### Crystals of space group P-6, computed Debye temperature and Poisson's ratio

For 14 crystals of space group P-6, Debye temperature and Poisson's ratio were calculated with PET-OMAD-S, using UPET. The results are tabulated below.

| crystal | elastic Debye temperature (K) | Poisson's ratio |
|---|---|---|
| Pd6Si2Ge | 329.8 | 0.358 |
| Ta3V2WC6 | 493.5 | 0.301 |
| Ta3VW2C6 | 486.6 | 0.287 |
| TaVMoP3 | 524.5 | 0.245 |
| Ti6GaSiB | 559.1 | 0.233 |
| Ge3Sn3N8 | 405.5 | 0.241 |
| Ta2WN3 | 497.3 | 0.281 |
| Pt6SiGe2 | 196.9 | 0.421 |
| Ta4NbVN6 | 560.8 | 0.252 |
| TaNbN2 | 562.5 | 0.262 |
| TaReMoP3 | 430.8 | 0.294 |
| Zr2Pd12Si3Ge | 271.8 | 0.399 |
| TaNbMoP3 | 482.7 | 0.263 |
| ZrPd4Si | 266.0 | 0.398 |

Crystals with a higher Debye temperature mostly have a lower Poisson's ratio. The tendency does not hold for Ta2WN3 and Ge3Sn3N8. Despite a higher Debye temperature (497.3 K against 405.5 K), Ta2WN3 has a higher Poisson's ratio, 0.281 against 0.241. TaNbN2 has the highest Debye temperature, 562.5 K. Pt6SiGe2 has the lowest, 196.9 K. Mean Debye temperature: 301.0 K for the 4 crystals that contain germanium, 486.4 K for the rest.